Ionisation energy and minimum direct gap of films that contain gallium

The table below lists the ionisation energy and minimum direct gap of 7 films that contain gallium, all calculated with PBE in SIESTA. All calculations start from structures relaxed with PBEsol.

```
crystal          crystal structure    film  ionisation energy (eV)  minimum direct gap (eV)
AlGaO3(11-20)                  R-3   7.3 Å                   6.982                      2.3
Ga2S3(010)                      Cc   6.4 Å                   5.837                      2.1
GaN(110)               zinc blende  15.9 Å                   5.634                      1.7
MgScGaO4(11-20)                R3m   4.9 Å                   5.382                      3.2
Ga3As2P(11-20)                P3m1   7.9 Å                   4.965                      1.5
Ga3In2As5(100)               I-4m2   4.1 Å                   4.936                      1.3
Sc2GaN3(10-10)               P-3m1  10.8 Å                   4.065                      1.3
```

In general, the ionisation energy rises with the minimum direct gap, though not in every case. The trend does not hold for MgScGaO4(11-20) and Ga2S3(010). Although the minimum direct gap of MgScGaO4(11-20) is larger (3.2 eV compared with 2.1 eV), its ionisation energy of 5.382 eV is lower than the 5.837 eV of Ga2S3(010).